Maximum shift of a host atom, outward shift of the neighbours and density of states near the Fermi level in point defects in crystals that contain zinc

The maximum shift of a host atom, outward shift of the neighbours and density of states near the Fermi level of 13 point defects in crystals that contain zinc were calculated with PBEsol, using VASP, and are collected in the table.

```
crystal     crystal structure                                                                      defect  max. shift of a host atom (Å)  mean outward shift of neighbours (Å)  DOS within 0.4 eV of the Fermi level (states/eV per atom)
Ti2ZnPd                P4/mmm  Zn-on-Ti antisite, +2% biaxial strain in the (001) plane, cell of 32 atoms                           0.13                                 −0.02                                                      1.072
ZrZn2             cubic Laves                                                Zr vacancy, cell of 23 atoms                           0.21                                 −0.02                                                      0.774
Mn2ZnTe3                P-3m1                 Mn-on-Te antisite (next to 3 Mn and 3 Zn), cell of 24 atoms                           1.07                                 −0.87                                                      0.632
VZn3               Cu3Au type                                                Zn vacancy, cell of 31 atoms                           0.06                                 −0.03                                                      0.581
ZnNi                   P4/mmm                                         Zn-on-Ni antisite, cell of 32 atoms                           0.06                                  0.03                                                      0.381
Zn3Pd                   P-6m2                        Zn vacancy (next to 3 Pd and 9 Zn), cell of 35 atoms                           0.07                                 −0.05                                                      0.373
ZnAl6Pd                  Pmmm                           Pd-on-Al antisite (site 3 of 3), cell of 32 atoms                           0.06                                 −0.03                                                      0.373
Li4ZnRh2Pb                R3m                           Zn-on-Li antisite (site 4 of 4), cell of 32 atoms                           0.22                                 −0.01                                                      0.357
ZnAl2Ga2Pt                R3m                                         Pt-on-Zn antisite, cell of 24 atoms                           0.06                                 −0.03                                                      0.329
ZnCu6Ge                 P-6m2                                  Cu vacancy (site 2 of 2), cell of 23 atoms                           0.10                                 −0.03                                                      0.320
Zn2AgAu               Heusler                                                Ag vacancy, cell of 31 atoms                           0.14                                 −0.14                                                      0.268
ZnAu                CsCl type                                         Zn-on-Au antisite, cell of 32 atoms                           0.07                                  0.02                                                      0.231
NaZnSb                 P4/nmm       Na vacancy, −1.5% biaxial strain in the (001) plane, cell of 23 atoms                           0.10                                 −0.04                                                      0.178
```

Among the entries, the highest density of states near the Fermi level belongs to the Zn-on-Ti antisite in Ti2ZnPd, at 1.072 states/eV per atom, and the lowest to the Na vacancy in NaZnSb, at 0.178 states/eV per atom. Within the present data, the density of states near the Fermi level gives no clear indication of the maximum shift of a host atom.